**Computed lattice parameter a and static permittivity for crystals of space group I4/m**

The lattice parameter a and static permittivity reported here for 6 crystals of space group I4/m are calculated values. I obtained them with LDA, as implemented in VASP, and list them in the table.

| crystal | a (Å) | static relative permittivity |
|---|---|---|
| Sr2HfTiO6 | 5.547 | 49.8 |
| Ca2TiSnO6 | 5.401 | 47.6 |
| Ba2CaMoO6 | 5.811 | 27.8 |
| Sr2TiSnO6 | 5.531 | 27.7 |
| Ba2CaWO6 | 5.829 | 24.6 |
| Ba2CaTeO6 | 5.859 | 17.2 |

In this set, the static permittivity is highest for Sr2HfTiO6 and lowest for Ba2CaTeO6, at 49.8 and 17.2 respectively. As a rule, though not without exception, a crystal with a higher static permittivity has a smaller lattice parameter a here. An exception is Sr2HfTiO6: its static permittivity of 49.8 is higher than that of Ca2TiSnO6 (47.6), but its lattice parameter a is larger, 5.547 Å compared with 5.401 Å. Averaged over the 3 crystals that contain titanium, the static permittivity is 41.7. For the other crystals the mean is 23.2.